# Table of change in volume per atom and distance to the site's neighbours for point defects in crystals that contain zinc

We calculated the change in volume per atom and distance to the site's neighbours of 16 point defects in crystals that contain zinc with MACE-MPA-0, using MACE, and collected the results in this table.

\begin{tabular}{lrrrr}
\hline
crystal & crystal structure & defect & change in volume (\%) & mean distance to neighbours (Å) \\
\hline
ZnAl2O4 & spinel & Pb-doped, cell of 28 atoms & 5.42 & 2.210 \\
ZnHgTeSe & Pmm2 & 25\% I & 3.39 & 3.010 \\
LiZnFe2As2 & P4mm & In-doped, cell of 24 atoms & 2.64 & 2.795 \\
Zn2AlCuSe4 & I-42m & Cd-doped, cell of 32 atoms & 2.38 & 2.634 \\
Mg5ZnO6 & Amm2 & In-doped, cell of 48 atoms & 2.37 & 2.139 \\
Mg4ZnO5 & C2/m & F-doped, cell of 30 atoms & 2.07 & 2.274 \\
Zn8SeS7 & P3m1 & 12.5\% Li & 1.86 & 2.499 \\
ZnCdSeS & P3m1 & Bi-doped, cell of 32 atoms & 1.29 & 2.752 \\
MgZnO2 & P3m1 & 16.7\% Mn & 1.10 & 2.059 \\
Cu2ZnSnS4 & I-4 & Y-doped, cell of 32 atoms & 1.00 & 2.593 \\
ZnCu4 & P-6m2 & 12.5\% Fe & 0.08 & 2.603 \\
Cu2ZnSnSe4 & I-4 & Cd-doped, cell of 32 atoms & -0.02 & 2.654 \\
Zn2TeS & P3m1 & 25\% Al & -0.12 & 2.643 \\
ZnCdO2 & R3m & N-doped, cell of 28 atoms & -0.14 & 2.092 \\
Sr2ZnSb2 & Ibam & Ge-doped, cell of 30 atoms & -1.00 & 2.614 \\
Zn2Al7 & P-31m & Ni-doped, cell of 27 atoms & -2.18 & 2.762 \\
\hline
\end{tabular}

The change in volume per atom ranges from -2.18 % for Ni-doped Zn2Al7 up to 5.42 % for Pb-doped ZnAl2O4. For this set, the distance to the site's neighbours and the change in volume per atom look largely unrelated. In-doped LiZnFe2As2 and Ni-doped Zn2Al7 have nearly the same distance to the site's neighbours (2.795 Å and 2.762 Å), but clearly different values of change in volume per atom: 2.64 % and -2.18 %.